With SevenNet-0 in SevenNet, we calculate the surface energy and mean nearest-neighbour distance of 12 films with (001) faces that contain silicon and list them below.

| crystal | crystal structure | film | surface energy (J/m²) | mean nearest-neighbour distance (Å) |
|---|---|---|---|---|
| MnSi(001) | P2_13 | 6.8 Å | 1.844 | 2.333 |
| VW2Si6(001) | Fmmm | 6.8 Å | 1.466 | 2.525 |
| MoSiGe(001) | Cmcm | 7.0 Å | 0.935 | 2.557 |
| MoSi2(001) | I4/mmm | 7.8 Å | 1.227 | 2.558 |
| SiO2(001) | rutile | 5.4 Å | 0.687 | 1.684 |
| Sr3SiO(001) | Pnma | 7.0 Å | 0.267 | 2.624 |
| Ta2NbSi6(001) | C222 | 19.8 Å | 1.560 | 2.568 |
| Ni2SiGe(001) | P2_1/m | 11.3 Å | 0.998 | 2.323 |
| HfMoSi(001) | Pnma | 8.2 Å | 2.275 | 2.604 |
| Si(001) | I4_1/amd | 16.5 Å | 0.635 | 2.461 |
| WMo2Si6(001) | C222 | 19.8 Å | 0.937 | 2.534 |
| MoSi(001) | P2_13 | 9.8 Å | 1.683 | 2.553 |

We see no clear link between the surface energy and the mean nearest-neighbour distance here. The mean nearest-neighbour distance ranges from 1.684 Å for SiO2(001) to 2.624 Å for Sr3SiO(001).